**Data brief: mean nearest-neighbour distance and density of states near the Fermi level of films with (111) faces that contain gold**

This brief records the mean nearest-neighbour distance and density of states near the Fermi level calculated for 11 films with (111) faces that contain gold. All values came from PBEsol calculations run in Quantum ESPRESSO 7.5.

| crystal | crystal structure | film | mean nearest-neighbour distance (Å) | DOS within 0.2 eV of the Fermi level (states/eV per atom) |
|---|---|---|---|---|
| Cu3Au(111) | Cu3Au type | 6.4 Å | 2.5721 | 0.51 |
| Au(111) | – | 12 Å, Au at the surface | 2.8843 | 0.30 |
| Ti3Au(111) | Cu3Au type | 7.0 Å | 2.8037 | 1.52 |
| Li2Au3Hg3(111) | – | 9 Å, Hg at the surface | 2.7792 | 0.19 |
| CuAu3(111) | Cu3Au type | 9.2 Å | 2.7459 | 0.23 |
| Ag2Au(111) | – | 7 Å, Ag at the surface | 2.8665 | 0.31 |
| Fe2Au(111) | – | 7 Å, Fe at the surface | 2.6910 | 1.52 |
| CoAu(111) | – | 8 Å, Au at the surface | 2.4046 | 0.40 |
| AgAu3(111) | Cu3Au type | 7.0 Å | 2.8699 | 0.46 |
| Au2Rh3(111) | – | 11 Å, Au at the surface | 2.6520 | 1.14 |
| AuPt2(111) | – | 7 Å, Pt at the surface | 2.8026 | 1.53 |

The density of states near the Fermi level was highest for AuPt2(111), with 1.53 states/eV per atom, and lowest for Li2Au3Hg3(111), with 0.19 states/eV per atom. Across the entries, the density of states near the Fermi level and the mean nearest-neighbour distance varied without a clear pattern between them.